The table below lists the elastic constant C12, elastic constant C44 and density of 6 crystals of space group P-43m that contain tin, calculated with GFN1-xTB in tblite.

| crystal | C12 (GPa) | C44 (GPa) | density (g/cm³) |
|---|---|---|---|
| Si3SnC4 | 138 | 149.4 | 4.45 |
| Si7Sn | 65 | 48.3 | 2.85 |
| Si3Ge4Sn | 59 | 38.1 | 4.25 |
| Ge5Sn3 | 55 | 28.6 | 5.51 |
| Ge7Sn | 54 | 35.3 | 5.17 |
| SiSn7 | 52 | 23.6 | 5.49 |

Si3SnC4 has the highest elastic constant C44 in the table, 149.4 GPa, and SiSn7 the lowest, 23.6 GPa. Looking down the columns, the crystals with the higher elastic constant C12 usually also have the higher elastic constant C44. Compare Ge5Sn3 and Ge7Sn: the elastic constant C12 is higher for Ge5Sn3 (55 GPa, against 54 GPa), but the elastic constant C44 is lower (28.6 GPa, against 35.3 GPa). The 3 crystals that contain germanium have a mean elastic constant C44 of 34.0 GPa, the others one of 73.8 GPa.